For 9 crystals that contain cobalt, the density and Young's modulus are given in the following table. The values were obtained from calculations with PBEsol in VASP.

```
crystal,structure,density (g/cm³),Young's modulus (GPa)
LiCoSeO,R3m,5.402,51.17
Co2NCl,P-4m2,5.707,86.33
RbCoF3,cubic perovskite,4.937,95.47
AlGaCo,half-Heusler,5.920,128.20
CoCuO2,R-3m,6.638,190.45
Zr4CoIr3Sb4,P-43m,10.208,198.36
CoNiCu,I4mm,9.372,242.35
Nb4Co4Si3Ge,P-43m,7.270,285.86
CoMo2,I4/mcm,10.206,311.52
```

In general, the Young's modulus tends to be higher where the density is higher. This is a tendency, not a strict rule. Not all crystals follow the trend, as Zr4CoIr3Sb4 and Nb4Co4Si3Ge show. The density is higher for Zr4CoIr3Sb4 (10.208 g/cm³ versus 7.270 g/cm³), but the Young's modulus of Zr4CoIr3Sb4, 198.36 GPa, is lower than that of Nb4Co4Si3Ge, 285.86 GPa. If Zr4CoIr3Sb4 is compared with CoMo2, almost equal values of density are found, 10.208 g/cm³ and 10.206 g/cm³. The Young's modulus is clearly different, though: 198.36 GPa and 311.52 GPa.